# Table of elastic constant C11 and shear modulus for crystals that contain nickel

Below are the elastic constant C11 and shear modulus of 6 crystals that contain nickel. All values come from calculations with GAM in VASP 6.6.1.

| crystal | structure | C11 (GPa) | shear modulus (GPa) |
|---|---|---|---|
| Al2NiAg | Heusler | 151 | 50 |
| Al2NiRh | Heusler | 199 | 66 |
| NiPt2Sn | P4/mmm | 243 | 89 |
| NbAl3Ni2 | P4/mmm | 264 | 93 |
| TaAl3Ni2 | P4/mmm | 282 | 95 |
| Al2CoNi | Heusler | 222 | 98 |

- The elastic constant C11 ranges from 151 GPa for Al2NiAg to 282 GPa for TaAl3Ni2.
- Crystals with a higher shear modulus tend to have a higher elastic constant C11 as well, though not without exception.
- An exception can be seen in Al2CoNi and NbAl3Ni2. With a shear modulus of 98 GPa against 93 GPa, Al2CoNi has the higher shear modulus, and still its elastic constant C11 is lower: 222 GPa against 264 GPa for NbAl3Ni2.